### Crystals that contain fluorine: density, band gap and volume per atom

We calculated the density, band gap and volume per atom of 11 crystals that contain fluorine. The method was HSE06. The calculations ran in the unnamed plane-wave code. The mean atomic mass comes from the formula alone. No calculation was needed for it.

```
crystal           density (g/cm³)  band gap (eV)  mean atomic mass (u)  volume per atom (Å³)
PbF2 (Pnma)                 8.174            5.7                  81.7                16.604
SrF2 (fluorite)             4.252            9.0                  41.9                16.351
Li2HfF6 (P-31m)             5.082            9.9                  34.0                11.123
SrCaF4 (P4/mmm)             3.764            9.0                  33.9                14.976
Li2SnF6 (P321)              3.897            8.0                  27.4                11.673
CaF2 (fluorite)             3.172            9.3                  26.0                13.622
Li2NbF6 (P-31m)             3.728            0.0                  24.5                10.925
Li2ZrF6 (P-31m)             3.619            9.1                  24.3                11.169
Li6SiSn2F18 (P3)            3.576            8.2                  24.0                11.165
Li6Si2SnF18 (P3)            3.254            8.7                  20.7                10.556
Li2SiF6 (P321)              2.900           10.9                  17.3                 9.922
```

Crystals with a larger volume per atom mostly have a higher mean atomic mass as well. Not every pair follows the trend. For CaF2, the volume per atom is 13.622 Å³ and the mean atomic mass is 26.0 u. For Li2HfF6, they are 11.123 Å³ and 34.0 u. So CaF2 has the larger volume per atom but the lower mean atomic mass. 7 crystals in the table contain lithium. Their mean volume per atom is 10.933 Å³. The mean for the others is 15.388 Å³.